For 16 films that contain platinum, I computed the work function and mean nearest-neighbour distance with VASP at the PBE level, and the results are collected in the following table.

\begin{tabular}{lrrrr}
\hline
crystal & crystal structure & film & work function (eV) & mean nearest-neighbour distance (Å) \\
\hline
PdPt(101) & P4/mmm & 11.4 Å & 5.436 & 2.764 \\
CoNiPt2(110) & Pmmm & 4.4 Å & 5.274 & 2.565 \\
Au5Pt(100) & C2/m & 14.2 Å & 5.242 & 2.883 \\
Pt2Si(101) & I4/mmm & 9.8 Å & 4.949 & 2.419 \\
NiPtSi2(100) & Pmn2\_1 & 8.8 Å & 4.879 & 2.327 \\
Al3CoNiPt(110) & P4mm & 8.1 Å & 4.857 & 2.480 \\
PtSi(001) & Pnma & 9.0 Å & 4.812 & 2.415 \\
Ni2Pt(100) & Immm & 5.3 Å & 4.802 & 2.499 \\
Fe3Ni2Pt(100) & Cmmm & 5.5 Å & 4.753 & 2.497 \\
ZnPt(110) & P4/mmm & 8.1 Å & 4.705 & 2.660 \\
NiPtSiGe(100) & P2\_1 & 14.6 Å & 4.657 & 2.413 \\
PtSb(10-10) & NiAs type & 11.0 Å & 4.476 & 2.748 \\
Ti3NiPt2Ge3(100) & I-4m2 & 6.2 Å & 4.343 & 2.465 \\
PtSn2(111) & fluorite & 3.8 Å & 4.102 & 2.817 \\
LiPt(11-20) & WC type & 8.3 Å & 3.838 & 2.606 \\
LaPtGe(110) & I4\_1md & 4.6 Å & 3.044 & 2.592 \\
\hline
\end{tabular}

Of the crystals in the table, Au5Pt(100) has the largest mean nearest-neighbour distance (2.883 Å) and NiPtSi2(100) the smallest (2.327 Å). No clear trend links the mean nearest-neighbour distances in the table to the work functions.